**Crystals of two elements: maximum atomic spin moment and transverse speed of sound**

We calculated the maximum atomic spin moment and transverse speed of sound of 6 crystals of two elements. The method was LDA, and the program was SIESTA. The column for mean atomic mass needs no calculation. The formula of each crystal determines it.

```
crystal              max. spin moment of an atom (μB)  transverse speed of sound (km/s)  mean atomic mass (u)
FeCo (CsCl type)                                2.648                               3.2                 57.39
Fe3Sn (Cu3Au type)                              2.147                               2.7                 71.56
TaFe (CsCl type)                                0.931                               2.2                118.40
NiPd3 (Cu3Au type)                              0.756                               2.5                 94.49
TiZn2 (cubic Laves)                             0.711                               3.6                 59.54
NiPt3 (Cu3Au type)                              0.546                               2.3                160.98
```

Of all crystals listed, TiZn2 has the highest transverse speed of sound (3.6 km/s). TaFe has the lowest transverse speed of sound (2.2 km/s). There is an inverse tendency between mean atomic mass and transverse speed of sound. Crystals with a higher mean atomic mass mostly show a lower transverse speed of sound. TiZn2 and FeCo run against this trend. TiZn2 has the higher mean atomic mass (59.54 u against 57.39 u). Yet its transverse speed of sound is higher, at 3.6 km/s against 3.2 km/s. Of the crystals listed, 3 belong to the Cu3Au type. These have a mean transverse speed of sound of 2.5 km/s, compared with 3.0 km/s for the remainder.